### Distance to the site's neighbours and change in volume per atom across point defects in crystals that contain antimony

The table lists the distance to the site's neighbours and change in volume per atom of 6 point defects in crystals that contain antimony, calculated with optB88-vdW in SIESTA.

```
crystal      crystal structure                                            defect  mean distance to neighbours (Å)  change in volume (%)
TlSbO2                    P4mm  25% Zn, −2.25% biaxial strain in the (001) plane                             2.05                 -4.87
AlInSbP                     Cm                        Si-doped, cell of 24 atoms                             2.49                  0.17
GaIn3Sb4                    Cm                                           6.25% S                             2.70                 -0.88
AlGa4In2Sb7                R3m                                          4.76% Se                             2.74                  0.00
In4Sb3As                 P-43m                        Se-doped, cell of 32 atoms                             2.87                  1.09
Bi5SbTe5Se4               P3m1                                           8.33% I                             3.26                  1.88
```

The distance to the site's neighbours ranges from 2.05 Å for TlSbO2 with 25% Zn to 3.26 Å for Bi5SbTe5Se4 with 8.33% I. On the whole, the distance to the site's neighbours is larger where the change in volume per atom is larger. Si-doped AlInSbP goes against this: its change in volume per atom is larger than that of GaIn3Sb4 with 6.25% S (0.17 % against -0.88 %), yet its distance to the site's neighbours is smaller (2.49 Å against 2.70 Å).